# Results on formation energy, volume per atom and minimum direct gap for crystals that contain bismuth

Calculations with VASP 6.6.1 at the PBEsol level have now been completed for 15 crystals that contain bismuth, and the table gives their formation energy, volume per atom and minimum direct gap.

```
crystal,structure,formation energy (eV/atom),volume per atom (Å³),minimum direct gap (eV)
Al3Ga4BiAs6,I-4m2,-0.262,23.9,0.27
KLiBi2O6,R3,-1.187,13.7,0.33
CsK2Bi,Heusler,-0.395,41.2,0.46
K4NbBiCl12,R-3m,-1.557,29.7,0.76
Bi2Se3,Pnma,-0.360,27.4,0.89
Y2Ni2BiSb,R3m,-0.843,21.1,0.98
KPb2BiO6,I-42m,-1.072,14.7,1.02
LiBiTeSe,Pmn2_1,-0.544,26.8,1.02
CaBiO3,P2_1/c,-1.943,14.3,1.21
Ga2BiSe4,P4/nnc,-0.518,26.6,1.92
NaSn2BiO6,Cmm2,-1.564,13.4,2.14
ScBiO3,Cc,-2.453,13.5,2.74
TaGe2BiO6,Amm2,-1.679,15.2,2.80
TaNbBi2O8,P2/c,-2.129,15.6,3.25
BiF3,Pnma,-2.457,13.3,5.17
```

Among these crystals, CsK2Bi has the largest volume per atom (41.2 Å³) and BiF3 the smallest (13.3 Å³). In general, the volume per atom is larger where the formation energy is higher, with some exceptions. For Al3Ga4BiAs6 and K4NbBiCl12, things go the other way: Al3Ga4BiAs6 leads in formation energy with -0.262 eV/atom against -1.557 eV/atom, but its volume per atom is smaller, at 23.9 Å³ compared with 29.7 Å³. The 7 crystals that contain oxygen have a mean volume per atom of 14.3 Å³, and the others one of 26.2 Å³.